## Crystals of space group P3m1 and their calculated minimum optical phonon frequency, elastic constant C44, Young's modulus and elastic constant C12

For 6 crystals of space group P3m1, the minimum optical phonon frequency, elastic constant C44, Young's modulus and elastic constant C12 were obtained from PBE+D3(BJ) calculations in VASP 6.6.1 and are collected in the following table.

```
crystal   min. optical phonon at Γ (cm⁻¹)  C44 (GPa)  Young's modulus (GPa)  C12 (GPa)
Mo2SeS3                             34.71       21.6                 108.16      51.18
MgHgS2                              41.13       12.9                  42.04      51.05
Al2SbAs                             51.82       26.0                  82.85      41.72
ZnCdAsI                             28.20        4.5                  31.71      32.24
TiSeS                              133.88       20.3                  74.77      26.45
Ca2BrCl3                            28.92        5.6                  23.77      12.49
```

Among the crystals considered, TiSeS has the highest minimum optical phonon frequency, at 133.88 cm⁻¹, while the lowest minimum optical phonon frequency, 28.20 cm⁻¹, is obtained for ZnCdAsI. A tendency for the elastic constant C44 to be higher in crystals whose minimum optical phonon frequency is higher can be seen in the table. An exception is found for MgHgS2 and Mo2SeS3. The minimum optical phonon frequency of MgHgS2 is higher (41.13 cm⁻¹ against 34.71 cm⁻¹), yet its elastic constant C44 is lower (12.9 GPa against 21.6 GPa). Averaged over the 3 crystals that contain sulfur, the minimum optical phonon frequency is 69.91 cm⁻¹. For the rest of the table, the average is 36.31 cm⁻¹.